The following table contains calculated values of the effective hole mass and mean nearest-neighbour distance for 10 crystals of space group Amm2. The calculations were performed in GPAW with PBEsol.

<table>
<tr><th>crystal</th><th>hole mass (mₑ)</th><th>mean nearest-neighbour distance (Å)</th></tr>
<tr><td>Cd2Ag2AsPO8</td><td>2.023</td><td>1.813</td></tr>
<tr><td>TaPb2SbO6</td><td>0.479</td><td>2.055</td></tr>
<tr><td>ZrHfPb2O6</td><td>0.570</td><td>2.094</td></tr>
<tr><td>SnPbSb2Cl2O4</td><td>1.040</td><td>2.374</td></tr>
<tr><td>Ga3AlAs4</td><td>0.101</td><td>2.461</td></tr>
<tr><td>Mg2Cd2SeS3</td><td>0.443</td><td>2.484</td></tr>
<tr><td>Li6SbAs</td><td>0.445</td><td>2.587</td></tr>
<tr><td>Rb2CaSnBrCl5</td><td>0.422</td><td>2.846</td></tr>
<tr><td>Cs2SnPbBr5Cl</td><td>0.082</td><td>3.068</td></tr>
<tr><td>In2IBr</td><td>0.212</td><td>3.078</td></tr>
</table>

The mean nearest-neighbour distance ranges from 1.813 Å for Cd2Ag2AsPO8 to 3.078 Å for In2IBr. In general, crystals with a larger effective hole mass have a smaller mean nearest-neighbour distance, although the relation is not strict. One exception is SnPbSb2Cl2O4, compared with TaPb2SbO6. Although the effective hole mass of SnPbSb2Cl2O4 is larger (1.040 mₑ against 0.479 mₑ), its mean nearest-neighbour distance (2.374 Å) is larger than that of TaPb2SbO6 (2.055 Å).